For 12 crystals that contain mercury, the effective electron mass, mean nearest-neighbour distance and minimum direct gap were calculated with PBEsol using VASP. The results are given in the table below. The mean atomic mass in the table was obtained from the chemical formula and was not a result of the calculations.

| crystal | structure | electron mass (mₑ) | mean nearest-neighbour distance (Å) | mean atomic mass (u) | minimum direct gap (eV) |
|---|---|---|---|---|---|
| TiHgB2O6 | R-3 | 1.02 | 1.539 | 36.61 | 2.5 |
| Cd2HgF6 | Immm | 0.35 | 2.342 | 59.93 | 1.8 |
| Be3HgSeS3 | P3m1 | 0.29 | 2.166 | 50.35 | 1.1 |
| Hg2PbSeS2 | I-4m2 | 0.28 | 2.626 | 125.25 | 0.5 |
| Ca2MgCd2HgO6 | Cm | 0.27 | 2.177 | 52.16 | 0.8 |
| Ba2Al2HgO6 | R-3m | 0.25 | 1.947 | 56.84 | 0.9 |
| CsYHgSe3 | Cmcm | 0.21 | 2.830 | 109.89 | 1.4 |
| Hg3Pb3TeSe2S3 | P31m | 0.19 | 2.682 | 133.76 | 0.6 |
| Mg3Hg2O5 | R-3m | 0.17 | 2.183 | 55.41 | 0.6 |
| MgHg2PbS4 | P3m1 | 0.12 | 2.543 | 95.12 | 0.4 |
| Mg2HgTe3 | I-4m2 | 0.11 | 2.792 | 105.33 | 1.0 |
| Zn5HgTe6 | Pm | 0.06 | 2.638 | 107.76 | 0.7 |

Among these crystals, the mean nearest-neighbour distance reached its maximum of 2.830 Å for CsYHgSe3 and its minimum of 1.539 Å for TiHgB2O6. Crystals with a larger mean nearest-neighbour distance generally had a higher mean atomic mass, although the trend was not strict. The trend was broken by Mg2HgTe3 and Hg2PbSeS2: although the mean nearest-neighbour distance was larger for Mg2HgTe3 (2.792 Å) than for Hg2PbSeS2 (2.626 Å), the mean atomic mass of Mg2HgTe3 was lower, at 105.33 u against 125.25 u.